Density, electron mean free path at 300 K and Drude plasma energy of crystals of three elements

I used the unnamed code with PBEsol to calculate the density, electron mean free path at 300 K and Drude plasma energy of 9 crystals of three elements, and the table lists the results.

| crystal | structure | density (g/cm³) | electron mean free path at 300 K (nm) | Drude plasma energy (eV) |
|---|---|---|---|---|
| TiMoSi4 | F222 | 5.25 | 9.38 | 3.341 |
| ZrTiGe2 | R-3m | 6.45 | 11.14 | 2.278 |
| In3AsN2 | P3m1 | 6.49 | 11.56 | 2.312 |
| Ti2GaCu | I4/mmm | 6.59 | 3.77 | 4.908 |
| CaAg2Ge2 | I4/mmm | 6.71 | 14.29 | 5.487 |
| Al3PtRu2 | P4/mmm | 9.83 | 15.50 | 5.440 |
| InCu4Au | F-43m | 11.35 | 10.44 | 6.931 |
| WMoC | I-4m2 | 13.32 | 5.88 | 4.748 |
| TaWN2 | P-6m2 | 15.78 | 3.41 | 5.957 |

The density ranges from 5.25 g/cm³ for TiMoSi4 to 15.78 g/cm³ for TaWN2. The table shows a general trend of higher densities in crystals with higher Drude plasma energies. CaAg2Ge2 does not fit this tendency: its Drude plasma energy is higher than that of WMoC (5.487 eV against 4.748 eV), yet its density is lower (6.71 g/cm³ against 13.32 g/cm³).